Table of maximum gap near the Fermi level and maximum shift of a host atom for helium interstitials

We calculated the maximum gap near the Fermi level and maximum shift of a host atom of 16 helium interstitials with r2SCAN in VASP, and the table summarizes the results.

| crystal | crystal structure | defect | max. gap near the Fermi level (eV) | max. shift of a host atom (Å) |
|---|---|---|---|---|
| CaH2 | Pnma | He interstitial, cell of 25 atoms | 3.5 | 0.242 |
| Al2SiO5 | Pnma | He interstitial, cell of 33 atoms | 6.1 | 0.200 |
| B | R-3m | He interstitial, cell of 49 atoms | 1.6 | 0.049 |
| GeO2 | I-42d | He interstitial, cell of 25 atoms | 4.5 | 0.046 |
| Si6Ge5C | Cm | He interstitial, cell of 37 atoms | 0.4 | 0.067 |
| K2ZrO3 | Pnma | He interstitial, cell of 25 atoms | 4.5 | 0.158 |
| SiC | zinc blende | He interstitial, cell of 55 atoms | 1.9 | 0.052 |
| TiO2 | Pbcn | He interstitial, cell of 25 atoms | 3.0 | 0.088 |
| SnPb4Te3Se2 | R3m | He interstitial, cell of 31 atoms | 0.6 | 0.116 |
| Si2C3 | I-4m2 | He interstitial, cell of 51 atoms | 1.8 | 0.059 |
| GaIn3P4 | P-43m | He interstitial, cell of 33 atoms | 1.3 | 0.028 |
| Na2CdSiO4 | C222_1 | He interstitial, cell of 33 atoms | 3.1 | 0.510 |
| Ge6TeSe5 | Cm | He interstitial, cell of 37 atoms | 0.6 | 0.410 |
| Al2Se3 | Cc | He interstitial, cell of 31 atoms | 2.5 | 0.212 |
| MgZnO2 | P3m1 | He interstitial, cell of 37 atoms | 2.4 | 0.026 |
| Sc3Al2N5 | C2/m | He interstitial, cell of 31 atoms | 1.2 | 0.116 |

We see no clear trend connecting the maximum gap near the Fermi level to the maximum shift of a host atom here. The maximum shift of a host atom is largest for the He interstitial in Na2CdSiO4 (0.510 Å) and smallest for the He interstitial in MgZnO2 (0.026 Å).